**Table of surface energy, density of states near the Fermi level and mean nearest-neighbour distance for films that contain lead**

r2SCAN calculations in VASP 6.6.1 give the surface energy, density of states near the Fermi level and mean nearest-neighbour distance shown below for 9 films that contain lead.

| crystal | crystal structure | film | surface energy (J/m²) | DOS within 0.2 eV of the Fermi level (states/eV per atom) | mean nearest-neighbour distance (Å) |
|---|---|---|---|---|---|
| Ti3Pb(0001) | P6_3/mmc | 9.5 Å | 1.50 | 1.429 | 2.82 |
| RhPb(10-10) | P6/mmm | 8.2 Å | 0.97 | 0.784 | 2.73 |
| RhPb2(101) | I4/mcm | 4.4 Å | 0.64 | 0.745 | 2.75 |
| Lu2Pd2Pb(100) | P4/mbm | 7.7 Å | 1.25 | 0.551 | 2.84 |
| BaPb3(0001) | R-3m | 22.9 Å | 0.36 | 0.447 | 3.37 |
| Mg2Pb(10-10) | CdI2 type | 8.8 Å | 0.57 | 0.414 | 3.03 |
| CaCdPb(10-10) | P-62m | 13.3 Å | 0.80 | 0.318 | 3.08 |
| GePb2C(11-20) | R3m | 6.1 Å | -0.13 | 0.316 | 2.19 |
| GePb3C2(11-20) | P3m1 | 3.9 Å | 0.32 | 0.245 | 2.14 |

Where the surface energy is higher, the density of states near the Fermi level is usually higher too. Compared with BaPb3(0001), CaCdPb(10-10) has a higher surface energy (0.80 J/m², 0.36 J/m²) and still a lower density of states near the Fermi level (0.318 states/eV per atom, 0.447 states/eV per atom). Of all entries, Ti3Pb(0001) has the highest density of states near the Fermi level, at 1.429 states/eV per atom, and GePb3C2(11-20) the lowest, at 0.245 states/eV per atom.